**The mean nearest-neighbour distance and band gap of crystals of space group Cm**

The mean nearest-neighbour distance and band gap of 10 crystals of space group Cm were calculated with r2SCAN+D3(BJ) by means of VASP 6.6.1. The values are reported in the table below.

```
crystal     mean nearest-neighbour distance (Å)  band gap (eV)
GaAlN2                                     1.90          3.600
GaAlP2                                     2.35          1.978
Ga4TeSeS2                                  2.42          1.413
GaAlAs2                                    2.44          1.499
Ga7InSe8                                   2.46          1.273
WMoSe3S                                    2.46          0.985
Ga2InSe3                                   2.50          1.073
PtSn2Se5S                                  2.51          1.152
Ga2InTeSe2                                 2.53          0.891
Bi5SbTe2S7                                 2.77          0.669
```

- Among the crystals listed, Bi5SbTe2S7 has the largest mean nearest-neighbour distance, at 2.77 Å, whereas the smallest mean nearest-neighbour distance, 1.90 Å, belongs to GaAlN2.
- The mean nearest-neighbour distance and the band gap are broadly related in the opposite sense, a larger mean nearest-neighbour distance usually going with a smaller band gap.
- Comparison of PtSn2Se5S with WMoSe3S shows a departure from this pattern. The mean nearest-neighbour distance of PtSn2Se5S is larger (2.51 Å compared with 2.46 Å), whereas its band gap is larger (1.152 eV compared with 0.985 eV).
- In the series GaAlN2 1.90 Å, GaAlP2 2.35 Å, GaAlAs2 2.44 Å, in which a single element is replaced by the next one down its group, the mean nearest-neighbour distance rises at each step.